The table gives net spin moments per atom of 18 crystals that contain manganese. These are calculated values, obtained with WC in SIESTA. Before these calculations, the structures were relaxed with PBEsol. The calculations do not give the mean atomic mass. The formula fixes it.

```
crystal               mean atomic mass (u)  net moment per atom (μB)
MnFePb4Te2Se4 (P3m1)                125.89                       0.7
MnTe (Cmc2_1)                        91.27                       0.0
MnTe (Cmcm)                          91.27                       0.0
Mn3Ni7PdPt (Pmmm)                    73.10                       1.2
MnSe (Cmc2_1)                        66.95                       0.0
MnGa4 (Im-3m)                        66.77                       0.0
MnAs (Pnma)                          64.93                       0.8
LiMn4AlSe8 (F-43m)                   63.25                       1.1
MnFeCoNi9 (P4mm)                     58.16                       1.1
MnFeCo4Ni2 (P3m1)                    57.99                       1.1
MnNi3 (Cu3Au type)                   57.75                       1.1
Nb4MnC2S4 (P2/m)                     52.62                       0.2
Mn6Fe3Si2Ge (P-3m1)                  52.16                       0.5
KMnCuS2 (I-4m2)                      44.34                       1.0
MnP (Pnma)                           42.96                       0.6
MnS2 (Pa-3)                          39.69                       0.3
Y3MnB7 (Cmcm)                        36.12                       0.0
VMn2PO7 (Cm)                         27.62                       0.9
```

There is no clear trend between the mean atomic mass and the net spin moment per atom here. The 4 crystals that contain nickel have a mean net spin moment per atom of 1.1 μB. The others average 0.4 μB.